Calculated band gap, density and mean nearest-neighbour distance of crystals that contain cadmium

I calculated the band gap, density and mean nearest-neighbour distance of 11 crystals that contain cadmium with vdW-DF-cx, using SIESTA, and the values are collected below.

<table>
<tr><th>crystal</th><th>structure</th><th>band gap (eV)</th><th>density (g/cm³)</th><th>mean nearest-neighbour distance (Å)</th></tr>
<tr><td>Zn2Cd3Sn3O8</td><td>P4mm</td><td>0.0</td><td>6.46</td><td>2.1692</td></tr>
<tr><td>Ba3CdFe2O6</td><td>C2/m</td><td>0.0</td><td>6.42</td><td>2.1586</td></tr>
<tr><td>HfCd2</td><td>cubic Laves</td><td>0.0</td><td>11.01</td><td>2.9410</td></tr>
<tr><td>Cd8SeS7</td><td>P2/m</td><td>0.0</td><td>6.17</td><td>2.7062</td></tr>
<tr><td>MnCdS2</td><td>Cm</td><td>0.6</td><td>4.14</td><td>2.4323</td></tr>
<tr><td>In2CdTe4</td><td>I-4</td><td>0.7</td><td>5.84</td><td>2.8305</td></tr>
<tr><td>MgCd4Se5</td><td>I-4m2</td><td>1.0</td><td>5.08</td><td>2.6360</td></tr>
<tr><td>Mg2Cd3Hg3S8</td><td>P222</td><td>1.0</td><td>5.16</td><td>2.5017</td></tr>
<tr><td>MgCdSe2</td><td>R3m</td><td>1.3</td><td>4.38</td><td>2.6182</td></tr>
<tr><td>Zn2CdS3</td><td>P3m1</td><td>1.6</td><td>4.35</td><td>2.3753</td></tr>
<tr><td>TiCdCl2O2</td><td>Pmm2</td><td>2.1</td><td>3.99</td><td>2.1613</td></tr>
</table>

The highest density I found is that of HfCd2 (11.01 g/cm³). The lowest density is that of TiCdCl2O2 (3.99 g/cm³). As a tendency, the crystals whose density is higher have a smaller band gap. An exception to this tendency: MgCd4Se5 has a density of 5.08 g/cm³, above the 4.14 g/cm³ of MnCdS2, but its band gap (1.0 eV) is larger than that of MnCdS2 (0.6 eV).